Results for crystals that contain carbon: Fermi velocity, formation energy and volume per atom

Below are Fermi velocity, formation energy and volume per atom for 12 crystals that contain carbon, as obtained from calculations with PBEsol in Quantum ESPRESSO. Mean atomic mass is given for reference and is fixed by the formula of each crystal.

```
crystal          mean atomic mass (u)  mean Fermi velocity (×10⁵ m/s)  formation energy (eV/atom)  volume per atom (Å³)
ZrHfCN (P4/mmm)                 73.93                           8.567                       -1.51                  12.0
ZrNbCN (R3m)                    52.54                           6.804                       -1.23                  11.5
NbVCN (R3m)                     42.47                           4.668                       -0.89                   9.8
TiTaC2 (R-3m)                   63.21                           6.827                       -0.86                  10.4
HfNbC2 (P4/mmm)                 73.85                           7.114                       -0.83                  11.6
TiNbC (P3m1)                    50.93                           2.631                       -0.61                  13.2
Ti2SiC (P-6m2)                  33.96                           4.084                       -0.57                  12.9
TiNbC2 (P-6m2)                  41.20                           5.893                       -0.56                  12.4
HfTaC2 (P-3m1)                  95.87                           6.126                       -0.41                  12.2
Cr2C (P-3m1)                    38.67                           3.807                       -0.12                   9.5
Sn2CO (R-3m)                    66.36                           6.163                        0.19                  14.5
CuRuBC (Amm2)                   46.86                           3.539                        0.41                   9.0
```

Sorting the entries by mean atomic mass does not produce any clear trend in volume per atom.